### Calculated formation energy and volume per atom of crystals that contain silicon

For 16 crystals that contain silicon, the formation energy and volume per atom have been calculated with SevenNet-0, using SevenNet. The results are collected in the table below. The column for mean atomic mass requires no calculation, since it is determined by the formula.

```
crystal	structure	formation energy (eV/atom)	mean atomic mass (u)	volume per atom (Å³)
Ag6Si2B	P-62m	0.3973	79.4	16.66
Si2Ge	C2/m	-0.0148	42.9	21.36
ZnSiN2	P-6m2	-0.0695	30.4	10.31
PtSi	zinc blende	-0.3104	111.6	20.30
Co2Si3	P-4c2	-0.4048	40.4	12.27
Co2NiRuSi4	R-3m	-0.4712	48.7	11.55
VMoSi4	C2/m	-0.4999	43.2	13.26
HfNiSi	half-Heusler	-0.7427	88.4	16.30
Zn4SiSnO8	I-4	-1.7234	38.3	12.93
SiCO4	P6_3	-1.8238	17.3	11.97
Ga2In2SiO8	C2/m	-1.9054	40.4	12.50
LaSiO	R-3m	-2.1160	61.0	20.40
Ti2SiGeO8	I-4m2	-2.5001	27.0	10.42
ZrSiO4	P-4m2	-2.5382	30.6	10.49
TaAlSi2O8	I-4m2	-2.7282	32.7	9.96
HfSiO4	F-43m	-3.1216	45.1	23.32
```

The volume per atom ranges from 9.96 Å³ for TaAlSi2O8 to 23.32 Å³ for HfSiO4. A higher mean atomic mass is, for the most part, accompanied by a larger volume per atom. One departure from the trend concerns Co2NiRuSi4 and Zn4SiSnO8. With a mean atomic mass of 48.7 u, Co2NiRuSi4 lies above Zn4SiSnO8 at 38.3 u, but its volume per atom, 11.55 Å³, is smaller than that of Zn4SiSnO8, 12.93 Å³. An almost identical mean atomic mass, 42.9 u for Si2Ge and 43.2 u for VMoSi4, does not lead to a similar volume per atom. The values are 21.36 Å³ and 13.26 Å³. It should be stated that calculations of this kind do not establish whether all of these crystals can be made, and some of them exist only on paper.